9 crystals that contain niobium. Columns: density of states near the Fermi level and Fermi velocity. Values calculated with revPBE, run in SIESTA. Before the runs, all structures had been relaxed with PBE. The mean atomic mass needs no calculation and is given from the formula.

```
crystal  structure  DOS within 0.2 eV of the Fermi level (states/eV per atom)  mean atomic mass (u)  mean Fermi velocity (×10⁵ m/s)
YNbZnNi         Pm                                                      1.025                 76.47                             1.9
YNbZnPd         Pm                                                      0.995                 88.40                             1.8
YNbZnPt         Pm                                                      0.895                110.57                             2.5
YNbZnCo       Amm2                                                      0.795                 76.53                             2.7
TaNbSiC        R3m                                                      0.669                 78.49                             5.0
NbMnP2       P-3m1                                                      0.562                 52.45                             3.2
Nb2C     CdI2 type                                                      0.455                 65.94                             3.0
NbN      rock salt                                                      0.455                 53.46                             8.7
HfNbN2       P-6m2                                                      0.348                 74.85                             4.6
```

In most rows a higher Fermi velocity goes with a lower density of states near the Fermi level. Exception: TaNbSiC has the higher Fermi velocity (5.0 ×10⁵ m/s vs 3.0 ×10⁵ m/s for Nb2C), but its density of states near the Fermi level is higher (0.669 states/eV per atom vs 0.455 states/eV per atom). Range of density of states near the Fermi level: from 0.348 states/eV per atom for HfNbN2 to 1.025 states/eV per atom for YNbZnNi. Calculations like these say nothing about whether each crystal can actually be made. Some of them exist only on paper.